The table below gives the calculated minimum optical phonon frequency, maximum zone-centre phonon frequency without LO shift and mean nearest-neighbour distance of 8 crystals that contain palladium, obtained with optB88-vdW in CP2K 2026.2.

```
crystal        structure  min. optical phonon at Γ (cm⁻¹)  max. phonon at Γ, no LO shift (cm⁻¹)  mean nearest-neighbour distance (Å)
PdTe           NiAs type                             70.3                                   157                                2.858
PdSb2               Pa-3                             57.2                                   175                                2.759
Cs2PdBr3Cl          Amm2                             54.0                                   282                                2.753
TiPdGe      half-Heusler                            196.3                                   235                                2.589
Zn2NiPd             Pmmm                            120.7                                   231                                2.581
Al3Pd2             P-3m1                            128.6                                   318                                2.547
CaPd2P2           I4/mmm                             68.7                                   428                                2.499
PdPtSi2           P2_1/m                             51.5                                   379                                2.451
```

Crystals with a larger mean nearest-neighbour distance tend to have a lower maximum zone-centre phonon frequency without LO shift. Not every pair fits. Cs2PdBr3Cl has a mean nearest-neighbour distance of 2.753 Å and Zn2NiPd one of 2.581 Å, yet the maximum zone-centre phonon frequency without LO shift of Cs2PdBr3Cl (282 cm⁻¹) is higher than that of Zn2NiPd (231 cm⁻¹). At the top end, PdTe reaches a mean nearest-neighbour distance of 2.858 Å, and at the bottom end PdPtSi2 has 2.451 Å.